The band gaps in this table rest on calculations with AM05 in VASP and cover 11 crystals of space group Pm that contain nitrogen. The crystal structures come from an earlier relaxation with a different method, PBEsol. The mean atomic mass listed here derives from the formula and needs no calculation.

| crystal | band gap (eV) | mean atomic mass (u) |
|---|---|---|
| AlGa2BAs2N2 | 0.0 | 44.4 |
| Ga2In2AsN3 | 0.0 | 60.8 |
| Ga2In2As3N | 0.0 | 76.0 |
| HfGeSn4N8 | 0.5 | 59.9 |
| YAl4Ga4InN10 | 1.2 | 36.5 |
| YAlGa2N4 | 1.4 | 38.9 |
| Lu4AlGaIn4N10 | 1.5 | 69.8 |
| Sc4AlGaIn4N10 | 1.7 | 43.8 |
| Ge2SiN4 | 2.9 | 32.8 |
| Si3Ge3N8 | 3.2 | 29.6 |
| Si5GeN8 | 4.0 | 23.2 |

The table shows a tendency for the mean atomic mass to be lower when the band gap is larger. Compared with AlGa2BAs2N2, Lu4AlGaIn4N10 has a larger band gap (1.5 eV against 0.0 eV) and still a mean atomic mass that is higher (69.8 u against 44.4 u). The mean band gap is 3.4 eV for the 3 crystals that contain silicon and 0.8 eV for all other entries.